The formation energy, effective electron mass, band gap and effective hole mass in this table rest on calculations with PBEsol in Quantum ESPRESSO and cover 16 crystals that contain zinc.

```
crystal              formation energy (eV/atom)  electron mass (mₑ)  band gap (eV)  hole mass (mₑ)
ZnCd4HgTe6 (Pm)                          -0.321                0.04           0.37           0.098
Zn2HgSe2S (Imm2)                         -0.515                0.05           0.35           0.118
Zn2TeSe (Pmn2_1)                         -0.501                0.09           0.78           0.209
Zn2Cd3Se2S3 (R3m)                        -0.647                0.10           1.02           0.245
ZnCd3Se2S2 (Cm)                          -0.615                0.09           0.83           0.250
CaZn2N2 (P-3m1)                          -0.502                0.13           0.80           0.281
Zn3Se2S (Cmc2_1)                         -0.711                0.12           1.56           0.323
ZnO (zinc blende)                        -1.465                0.12           0.62           0.346
TiZnN2 (P3m1)                            -0.951                1.47           1.03           0.406
ZrZn2Cu4GeS8 (Amm2)                      -0.644                0.17           0.50           0.428
MgZn4CdO6 (P3)                           -1.590                0.16           0.86           0.495
Zn6BeHgS8 (P3m1)                         -0.740                0.21           1.19           0.745
Ca2Zn3O5 (R3m)                           -1.943                0.25           1.27           0.999
Ba2ZnB2O6 (R-3m)                         -2.559                0.46           3.69           1.253
Mg3ZnO4 (Cm)                             -2.396                0.31           2.13           2.160
ZnCdGeSnO6 (R3)                          -1.544                0.19           1.48           2.421
```

- TiZnN2 shows the largest effective electron mass in the table, at 1.47 mₑ, while ZnCd4HgTe6 shows the smallest effective electron mass, at 0.04 mₑ.
- The effective electron mass and the effective hole mass mostly rise together: a larger effective electron mass usually comes with a larger effective hole mass.
- Against the trend, the effective hole mass of TiZnN2 is smaller than that of ZnCdGeSnO6, 0.406 mₑ against 2.421 mₑ, although its effective electron mass is larger, 1.47 mₑ against 0.19 mₑ.